## Crystals that contain boron compared by volume per atom and maximum atomic spin moment

The table covers 12 crystals that contain boron. For each one it lists the volume per atom and maximum atomic spin moment, as calculated in VASP 6.6.1 with PBE.

\begin{tabular}{lrr}
\hline
crystal & volume per atom (Å³) & max. spin moment of an atom (μB) \\
\hline
Mn5Pd11Ir4B (P4/mmm) & 14.60 & 3.93 \\
Fe3AgB2 (P6\_422) & 10.57 & 2.39 \\
MnW2B2 (Pbam) & 10.69 & 1.94 \\
Ti3Fe3B (Fd-3m) & 13.04 & 1.93 \\
Mn3B3C (P6\_3/mmc) & 10.60 & 1.88 \\
Hf6TaCr3B8 (P6/mmm) & 12.05 & 0.48 \\
Co2Ni4W6B (Fd-3m) & 12.63 & 0.48 \\
CaVCo3B (P6/mmm) & 12.69 & 0.00 \\
Y3VB7 (Cmcm) & 11.72 & 0.00 \\
Nb4Ni2B (Fd-3m) & 14.79 & 0.00 \\
V2NiB2 (Pnnm) & 9.47 & 0.00 \\
Ni20Sn3B6 (Fm-3m) & 10.46 & 0.00 \\
\hline
\end{tabular}

Knowing the maximum atomic spin moment of a crystal here tells you little about its volume per atom. The volume per atom runs from 9.47 Å³ for V2NiB2 up to 14.79 Å³ for Nb4Ni2B. The maximum atomic spin moment hardly differs between MnW2B2 (1.94 μB) and Ti3Fe3B (1.93 μB). The volume per atom, on the other hand, does: 10.69 Å³ against 13.04 Å³.

PBE usually gives volumes slightly larger than measured, and so densities slightly too low.